Below you will find 7 crystals of three elements, together with their minimum direct gaps. These numbers were calculated using ABINIT 10.8.3 and PW91. Note for beginners: the structures were not relaxed with the same method. That step was done beforehand with PBE. Unlike the other columns, the mean atomic mass is simply worked out from the formula of each crystal.

\begin{tabular}{lrr}
\hline
crystal & minimum direct gap (eV) & mean atomic mass (u) \\
\hline
SrZrO3 (Amm2) & 3.7 & 45 \\
YAlO3 (cubic perovskite) & 3.5 & 33 \\
GaAlN2 (Pm) & 2.8 & 31 \\
RbLuSe2 (R-3m) & 2.5 & 105 \\
Sr2NF (R-3m) & 1.6 & 52 \\
GaIn3O6 (R3) & 1.3 & 51 \\
Ge2PbTe3 (P-3m1) & 0.6 & 123 \\
\hline
\end{tabular}

The largest minimum direct gap in this table is that of SrZrO3, 3.7 eV, while the smallest is that of Ge2PbTe3, 0.6 eV. As a rule, crystals with a higher mean atomic mass have a smaller minimum direct gap, though there are exceptions. Compare SrZrO3 with GaAlN2. Although SrZrO3 has the higher mean atomic mass of the two (45 u and 31 u), its minimum direct gap of 3.7 eV is larger than the 2.8 eV of GaAlN2. We see this again for RbLuSe2 and GaIn3O6. Here RbLuSe2 has the higher mean atomic mass, 105 u compared with 51 u for GaIn3O6. Even so, its minimum direct gap is larger, at 2.5 eV as opposed to 1.3 eV.